In this exercise we look at 12 crystals that contain oxygen. Their density and volume per atom were calculated with r2SCAN+rVV10, using the unnamed code, and are listed in the table. Unlike the other columns, the mean atomic mass is not calculated but taken from the formula.

```
crystal         structure  density (g/cm³)  mean atomic mass (u)  volume per atom (Å³)
La2O3               P-3m1             6.66                  65.2                  16.2
TeO2           P2_12_12_1             5.83                  53.2                  15.1
BaTiO3                 P1             6.03                  46.6                  12.8
BaTiO3   cubic perovskite             6.13                  46.6                  12.6
TaO2            CdI2 type             9.51                  71.0                  12.4
Al2O3                C2/c             2.96                  20.4                  11.4
HfO2             fluorite            10.88                  70.2                  10.7
Rh2O3         tetradymite             7.88                  50.8                  10.7
Ga2O3                C2/m             5.98                  37.5                  10.4
Cu2SiO3             P-6m2             5.54                  33.9                  10.1
V2O5                 C2/c             4.29                  26.0                  10.1
ZnO             CsCl type             7.37                  40.7                   9.2
```

Of all the crystals listed, HfO2 has the highest density (10.88 g/cm³) and Al2O3 the lowest (2.96 g/cm³). On the whole, the density is higher where the mean atomic mass is higher. The tendency does not hold for TeO2 and ZnO: TeO2 has the higher mean atomic mass, 53.2 u against 40.7 u, but a lower density, 5.83 g/cm³ against 7.37 g/cm³. Density is mean atomic mass over volume per atom. So even though TeO2 has heavier atoms than ZnO, their larger volume, 15.1 Å³ per atom against 9.2 Å³, makes it the less dense of the two.